**Computed gap between filled and empty levels and maximum atomic spin moment across point defects in crystals that contain silicon**

Collected here are the gap between filled and empty levels and maximum atomic spin moment of 11 point defects in crystals that contain silicon, as obtained from PBEsol calculations in Quantum ESPRESSO 7.5.

| crystal | crystal structure | defect | gap between filled and empty levels (eV) | max. spin moment of an atom (μB) |
|---|---|---|---|---|
| Mg2TiSiO6 | R3 | B-doped, cell of 40 atoms | 0.00 | 0.08 |
| Si2GeO6 | C2 | Li interstitial, cell of 37 atoms | 0.00 | 0.10 |
| Si3GeO8 | C2 | B-doped, cell of 24 atoms | 0.17 | 0.20 |
| Si2SnN4 | Pm | Sb-doped, cell of 28 atoms | 0.06 | 0.29 |
| YScSi2O7 | C2 | Si vacancy, cell of 32 atoms | 0.18 | 0.39 |
| MgSiO3 | C2/m | 25% Al | 0.00 | 0.40 |
| SnSiO4 | Cmmm | Si vacancy, +0.8% biaxial strain in the (001) plane, cell of 23 atoms | 0.00 | 0.48 |
| MgSiN2 | I-42d | Si vacancy, cell of 31 atoms | 0.24 | 0.50 |
| Al4SiO8 | C2/m | Al vacancy (4-fold site), cell of 25 atoms | 0.00 | 0.54 |
| Si3PbC4 | P3m1 | Fe-doped, cell of 32 atoms | 0.00 | 1.29 |
| Li2MnSiO4 | I-42m | Si-on-Mn antisite, cell of 32 atoms | 0.43 | 3.87 |

Within this set, the gap between filled and empty levels and the maximum atomic spin moment do not follow each other in any clear way. At one end of the range lies the Si-on-Mn antisite in Li2MnSiO4, with a maximum atomic spin moment of 3.87 μB. At the other lies B-doped Mg2TiSiO6, with 0.08 μB.